The density of states near the Fermi level, mean nearest-neighbour distance and formation energy shown here for 17 crystals that contain titanium come from PBE calculations run in SIESTA. Unlike the other columns, the mean atomic mass comes directly from the formula.

| crystal | structure | DOS within 0.2 eV of the Fermi level (states/eV per atom) | mean nearest-neighbour distance (Å) | mean atomic mass (u) | formation energy (eV/atom) |
|---|---|---|---|---|---|
| Sc3TiN4 | Pm-3m | 0.2 | 2.221 | 29.8 | −2.1359 |
| TiTaVSi6 | P2 | 0.3 | 2.535 | 49.8 | −0.5247 |
| TiTaC2 | P4/mmm | 0.3 | 2.199 | 63.2 | −0.8784 |
| TiTaCN | R3m | 0.3 | 2.171 | 63.7 | −1.2591 |
| TiMo2CN2 | P-6m2 | 0.4 | 2.171 | 46.6 | −0.9216 |
| Zr2TiNbN4 | Cmmm | 0.4 | 2.218 | 47.4 | −1.7374 |
| Ti2Nb3CN4 | Immm | 0.4 | 2.171 | 44.2 | −1.3574 |
| TiAg | P4/nmm | 0.5 | 2.866 | 77.9 | −0.0673 |
| HfTi2VSi4 | Pmm2 | 0.6 | 2.584 | 54.7 | −0.4392 |
| Ti2NbVSi4 | Pmmm | 0.6 | 2.574 | 44.0 | −0.4143 |
| TiNiSiGe | Pm | 0.6 | 2.448 | 51.8 | −0.3682 |
| TiGaAgRu | I-4m2 | 0.6 | 2.692 | 81.6 | −0.2196 |
| TiAlRu2 | P4/mmm | 0.6 | 2.638 | 69.2 | −0.7567 |
| Ti2TaRuSi4 | Pmmm | 0.6 | 2.538 | 61.3 | −0.4022 |
| TiAs | rock salt | 0.8 | 2.609 | 61.4 | −0.8174 |
| TiNbCu2 | P-6m2 | 1.0 | 2.733 | 67.0 | 0.1818 |
| Ti2CuPt | P4/mmm | 1.2 | 2.687 | 88.6 | −0.4678 |

Mean nearest-neighbour distance and formation energy tend to rise together here: a higher formation energy mostly comes with a larger mean nearest-neighbour distance. Compared with TiAlRu2, TiNiSiGe has the higher formation energy (−0.3682 eV/atom against −0.7567 eV/atom), yet its mean nearest-neighbour distance, at 2.448 Å against 2.638 Å, is smaller.